## Calculated density, formation energy and mean nearest-neighbour distance of crystals of space group P-3m1 that contain oxygen

The values in the table below are the density, formation energy and mean nearest-neighbour distance of 14 crystals of space group P-3m1 that contain oxygen, calculated with PBEsol using VASP. The mean atomic mass in the table is not a result of the calculations but follows directly from the formula.

| crystal | density (g/cm³) | formation energy (eV/atom) | mean nearest-neighbour distance (Å) | mean atomic mass (u) |
|---|---|---|---|---|
| TiSi2O6 | 4.425 | -2.1691 | 1.83 | 22.23 |
| Li2GaRhO4 | 4.622 | -1.5026 | 1.83 | 31.31 |
| Mg2CdO3 | 5.472 | -2.1966 | 2.16 | 34.84 |
| CsMo2BO8 | 3.906 | -1.9048 | 1.82 | 38.63 |
| SrCaO2 | 4.352 | -2.9243 | 2.47 | 39.92 |
| Y2GaInO6 | 5.449 | -2.3920 | 2.17 | 45.83 |
| MgHfCu2O4 | 6.434 | -1.8495 | 1.86 | 49.24 |
| Y2CuAgO4 | 5.498 | -2.3993 | 2.01 | 51.65 |
| BaSr2Sn3O9 | 6.600 | -2.3171 | 2.20 | 54.18 |
| GaTlAg2O4 | 8.306 | -0.8411 | 2.08 | 69.23 |
| GaInBi2O6 | 7.841 | -1.1319 | 2.22 | 69.85 |
| KBa2Bi3O9 | 7.541 | -1.7184 | 2.31 | 72.31 |
| GdLuO3 | 9.550 | -3.5542 | 2.25 | 76.04 |
| LaBiO3 | 8.453 | -2.3808 | 2.39 | 79.18 |

The mean atomic mass follows the mean nearest-neighbour distance fairly well, in the sense that crystals whose mean nearest-neighbour distance is larger mostly have a higher mean atomic mass too. Not every pair fits, though. SrCaO2 has a mean nearest-neighbour distance of 2.47 Å and GaTlAg2O4 one of 2.08 Å, so SrCaO2 is the one with the larger mean nearest-neighbour distance, and still its mean atomic mass of 39.92 u is lower than the 69.23 u of GaTlAg2O4. Of all the crystals in the table, SrCaO2 has the largest mean nearest-neighbour distance, at 2.47 Å, while CsMo2BO8 has the smallest, at 1.82 Å.